Worked example on point defects in crystals that contain oxygen: maximum shift of a host atom and gap between filled and empty levels

In the table, 14 point defects in crystals that contain oxygen appear with their maximum shift of a host atom and gap between filled and empty levels. Each value was calculated with PBEsol in VASP.

```
crystal    crystal structure                                     defect  max. shift of a host atom (Å)  gap between filled and empty levels (eV)
TiSnPb2O6               I4mm  O vacancy (site 2 of 3), cell of 29 atoms                            0.6                                     1.748
YScO3                    R3c         Y-on-Sc antisite, cell of 30 atoms                            0.1                                     4.522
ScAlCO                P6_3mc                C vacancy, cell of 31 atoms                            0.1                                     0.000
SiGeO4               P-42_1m        Si-on-Ge antisite, cell of 24 atoms                            0.1                                     3.080
AgReO4                I4_1/a               Ag vacancy, cell of 23 atoms                            0.3                                     0.000
Ge4PbO9                   C2  O vacancy (site 2 of 5), cell of 27 atoms                            0.4                                     2.415
ZnCdSn2O6                 R3        Sn-on-Cd antisite, cell of 40 atoms                            0.1                                     0.522
ScAl3O6                P-3m1               Sc vacancy, cell of 39 atoms                            0.2                                     0.000
MgAlInO4                Imma        Al-on-In antisite, cell of 28 atoms                            0.2                                     2.798
Si2GeSnO8               C2/m        Ge-on-Si antisite, cell of 36 atoms                            0.1                                     2.447
SiGe2SnO8               Cmmm          Li interstitial, cell of 25 atoms                            0.2                                     0.000
BaTiB2O6                 R-3                O vacancy, cell of 29 atoms                            0.4                                     1.107
LaCuSeO               P4/nmm        Cu-on-Se antisite, cell of 32 atoms                            0.1                                     0.000
SnSiO4                    P2  O vacancy (site 4 of 6), cell of 35 atoms                            0.4                                     2.840
```

We found no clear connection between maximum shift of a host atom and gap between filled and empty levels among these crystals.